Calculations with r2SCAN+rVV10 in VASP 6.6.1 give the mean nearest-neighbour distance, density and formation energy of 6 crystals that contain selenium, collected in the table below. No calculation was needed for the mean atomic mass, which the formula determines.

```
crystal          mean atomic mass (u)  mean nearest-neighbour distance (Å)  density (g/cm³)  formation energy (eV/atom)
Sb3AsSeS2 (Cm)                  83.33                               2.3982             4.90                     −0.0631
Ge4Te3Se (Pm)                   94.04                               2.7363             5.92                     −0.0682
TiSn3Se7S (Pm)                  82.40                               2.6210             5.46                     −0.6484
ZrPtSe4 (C2/m)                 100.36                               2.5762             6.95                     −0.9057
TiTaSe4 (P-3m1)                 90.78                               2.5731             6.82                     −1.1037
CdSnSe2 (P-6m2)                 97.27                               2.6678             4.74                     −0.3207
```

As a rule, the formation energy falls as the density rises in this table. Sb3AsSeS2 and CdSnSe2 go against this tendency. Sb3AsSeS2 has the higher density (4.90 g/cm³ against 4.74 g/cm³), yet its formation energy is higher than that of CdSnSe2: −0.0631 eV/atom compared with −0.3207 eV/atom. Sb3AsSeS2 tops the list for formation energy with −0.0631 eV/atom, while TiTaSe4 comes last with −1.1037 eV/atom.